**Calculated mean nearest-neighbour distance, energy above the bulk and band gap of sheets that contain platinum**

The table lists the mean nearest-neighbour distance, energy above the bulk and band gap of 13 sheets that contain platinum. We calculate all values with PBE+D3(BJ) in the unnamed code.

| crystal | form | mean nearest-neighbour distance (Å) | energy above the bulk (J/m²) | band gap (eV) |
|---|---|---|---|---|
| PtS2 | 3 layers | 2.39 | 0.62 | 0.57 |
| HfPt2S6 | single layer | 2.42 | 0.46 | 1.26 |
| PtSnS4 | single layer | 2.43 | 0.42 | 1.22 |
| PtSeS | 2 layers | 2.45 | 0.72 | 0.35 |
| Pt4Se7S | 2 layers | 2.48 | 0.69 | 0.27 |
| PtSn2Se2S4 | 2 layers | 2.49 | 0.38 | 0.96 |
| TiPtTeSe3 | 4 layers | 2.51 | 0.54 | 0.00 |
| PtSe2 | 3 layers | 2.52 | 0.73 | 0.00 |
| Pt2TeSe3 | 3 layers | 2.57 | 0.81 | 0.00 |
| Pt3Te2Se4 | single layer | 2.58 | 0.83 | 0.00 |
| PtTeSe | 2 layers | 2.60 | 0.89 | 0.00 |
| TiPtTe2Se2 | single layer | 2.61 | 0.62 | 0.00 |
| CdPtSb3 | single layer | 2.78 | 0.84 | 0.00 |

With 2.78 Å, CdPtSb3 reaches the largest mean nearest-neighbour distance of the set. PtS2 marks the other end with 2.39 Å. A larger band gap mostly goes with a smaller mean nearest-neighbour distance in this set. PtSnS4 and PtS2 illustrate a departure: the band gap is 1.22 eV for PtSnS4 and 0.57 eV for PtS2, but the mean nearest-neighbour distance of PtSnS4 (2.43 Å) is larger than that of PtS2 (2.39 Å).